The formation energy and mean nearest-neighbour distance below were calculated for 17 crystals that contain tin with PBEsol, using GPAW 26.7.0. Unlike the other columns, mean atomic mass is taken from the formula rather than calculated.

```
crystal       structure  mean atomic mass (u)  formation energy (eV/atom)  mean nearest-neighbour distance (Å)
MnWSn          P6_3/mmc                119.16                      0.6879                                2.664
Zn2AgSn           F-43m                 89.33                      0.1749                                2.875
Si4GeSnC6            Cm                 31.31                      0.0957                                1.909
Si2Ge3Sn           P3m1                 65.46                      0.0730                                2.437
PtSi2SnC2          P3m1                 65.66                     −0.0442                                2.022
In2Ag7Au5Sn2      I-42m                137.94                     −0.0968                                2.923
Sn6O              P-31m                104.04                     −0.1635                                2.458
Cu5Pd4Sn3          P3m1                 91.63                     −0.2701                                2.652
Ge3SnSe4             Cm                 81.56                     −0.2955                                2.696
Sn4TeSe4S3         P3m1                 84.54                     −0.3437                                2.660
Sr2CdHg4Sn         R-3m                151.09                     −0.4477                                3.143
SnPb5Se3S3           Cm                123.98                     −0.5227                                2.939
CsRbSnI6          F-43m                122.05                     −1.1179                                3.136
Ba2ZrSnSe6       P4/mmm                 95.84                     −1.2188                                2.823
SiGe2SnO8          Pmm2                 35.00                     −1.9344                                1.855
HfSnPb2O6          P4/m                 80.76                     −2.0144                                2.175
ZrHfSn2O6          Pmm2                 60.31                     −2.4956                                2.094
```

Of all entries, Sr2CdHg4Sn has the largest mean nearest-neighbour distance (3.143 Å) and SiGe2SnO8 the smallest (1.855 Å). A higher mean atomic mass tends to go with a larger mean nearest-neighbour distance. Against this tendency, the mean atomic mass of Sn6O exceeds that of Ge3SnSe4 (104.04 u against 81.56 u), while its mean nearest-neighbour distance is smaller: 2.458 Å against 2.696 Å. A further exception is MnWSn against Zn2AgSn: its mean atomic mass is higher (119.16 u against 89.33 u), but its mean nearest-neighbour distance is smaller (2.664 Å against 2.875 Å).